**Maximum gap near the Fermi level, change in volume per atom and distance to the site's neighbours for a set of point defects in crystals that contain cadmium**

The following table summarises the maximum gap near the Fermi level, change in volume per atom and distance to the site's neighbours obtained so far for 7 point defects in crystals that contain cadmium. Every value comes from a calculation with vdW-DF-cx, run in SIESTA 5.4.2.

| crystal | crystal structure | defect | max. gap near the Fermi level (eV) | change in volume (%) | mean distance to neighbours (Å) |
|---|---|---|---|---|---|
| Cd2TeSe | R3m | P-doped, cell of 28 atoms | 0.410 | -1.300 | 2.47 |
| Cd4SiGeO8 | P3m1 | 6.25% F | 0.750 | 2.206 | 1.69 |
| CaCd2P2 | P-3m1 | 8.33% S | 0.769 | 0.669 | 2.87 |
| Zn4CdSe2S3 | R3m | As-doped, cell of 30 atoms | 1.061 | -0.256 | 2.40 |
| CdS | wurtzite | Br-doped, cell of 36 atoms | 1.199 | 2.431 | 2.84 |
| CdI2 | P3m1 | 16.7% Se | 1.468 | -5.754 | 2.74 |
| ZnCd3S4 | P-43m | Li-doped, cell of 32 atoms | 1.525 | 0.037 | 2.42 |

Of all the entries, Li-doped ZnCd3S4 shows the largest maximum gap near the Fermi level, namely 1.525 eV, and P-doped Cd2TeSe the smallest, namely 0.410 eV. Within this set, the maximum gap near the Fermi level does not follow the distance to the site's neighbours in any recognisable way.